**Calculated ionisation energy, electron affinity and band gap of films that contain aluminium**

The table lists the ionisation energy, electron affinity and band gap of 7 films that contain aluminium, calculated with LAK in VASP. The crystal structures were relaxed beforehand with HSE06.

```
crystal,crystal structure,film,ionisation energy (eV),electron affinity (eV),band gap (eV)
Al2BAs3(010),Imm2,5.7 Å,4.747,4.39,0.356
AlBN2(11-20),R3m,8.5 Å,5.237,2.23,3.004
ZnAlSbTe(11-20),R3m,6.5 Å,5.252,4.35,0.904
ZnAlAsSe(11-20),R3m,8.0 Å,5.920,3.46,2.458
AlCdAsSe(11-20),R3m,4.1 Å,5.957,3.35,2.612
Al4GaAsP4(010),Cm,3.9 Å,6.196,3.54,2.656
SrAlGaS4(100),P4/nbm,11.0 Å,6.792,3.21,3.583
```

Crystals with a larger electron affinity mostly have a smaller band gap. Al4GaAsP4(010) and ZnAlAsSe(11-20) do not fit. The electron affinity is larger for Al4GaAsP4(010) (3.54 eV against 3.46 eV), while the band gap of Al4GaAsP4(010) is larger (2.656 eV against 2.458 eV).